Using G0W0+BSE in VASP, we calculated the exciton binding energy, energy of the first bright exciton and refractive index at 589 nm with excitons of 7 crystals of two elements, and the results are listed below. The structures used here had been relaxed beforehand with a different method, r2SCAN+D3(BJ). For mean atomic mass, the formula is all that is needed, so this column is not a calculated property.

| crystal | mean atomic mass (u) | binding energy of the lowest direct exciton (eV) | first bright exciton (eV) | refractive index at 589 nm, with excitons |
|---|---|---|---|---|
| SiF4 (C2/c) | 20.8 | 3.12 | 11.0 | 1.32 |
| GeF4 (C2/c) | 29.7 | 3.51 | 7.8 | 1.39 |
| SnF4 (C2/c) | 38.9 | 1.39 | 5.4 | 1.59 |
| SO2 (Aea2) | 21.4 | 3.64 | 4.0 | 1.56 |
| CS2 (rutile) | 25.4 | 2.28 | 3.6 | 1.86 |
| SeO2 (Aea2) | 37.0 | 1.63 | 3.3 | 2.00 |
| Se2C (rutile) | 56.7 | 1.60 | 3.1 | 2.05 |

The largest exciton binding energy in the table belongs to SO2 (3.64 eV). The smallest exciton binding energy belongs to SnF4 (1.39 eV). On the whole, mean atomic mass and exciton binding energy pull in opposite directions here: where the mean atomic mass is higher, the exciton binding energy is usually smaller. Exceptions exist. For GeF4, the mean atomic mass is 29.7 u and the exciton binding energy 3.51 eV, for SiF4 they are 20.8 u and 3.12 eV, so the mean atomic mass of GeF4 is higher while its exciton binding energy is larger.